Crystals of four elements: mean nearest-neighbour distances

The mean nearest-neighbour distances listed here for 8 crystals of four elements are calculated values (PBEsol, VASP). The mean atomic mass is not a calculated result but follows from the formula.

| crystal | structure | mean atomic mass (u) | mean nearest-neighbour distance (Å) |
|---|---|---|---|
| CdCu2SiTe4 | I-4 | 97.2 | 2.575 |
| ZrHfSi2O8 | Pmm2 | 37.8 | 1.861 |
| GeSnBi2Te5 | P1 | 138.6 | 2.950 |
| Li2ZrSiO5 | P4/nmm | 23.7 | 1.807 |
| GaInAsP | Ima2 | 72.6 | 2.444 |
| SnPb2Te2Se | Imm2 | 144.5 | 3.081 |
| CdSnSbCl | Amm2 | 97.1 | 2.960 |
| Cd2GeSnAs4 | I-42m | 89.5 | 2.529 |

The mean nearest-neighbour distance is largest for SnPb2Te2Se (3.081 Å) and smallest for Li2ZrSiO5 (1.807 Å). Sorting by mean nearest-neighbour distance roughly sorts by mean atomic mass as well, with higher mean atomic masses mostly among crystals of larger mean nearest-neighbour distance. An exception: CdSnSbCl has a larger mean nearest-neighbour distance than CdCu2SiTe4 (2.960 Å against 2.575 Å), yet its mean atomic mass is lower (97.1 u against 97.2 u).

Some of these crystals exist only on paper, and calculations of this kind do not show which of them can be made.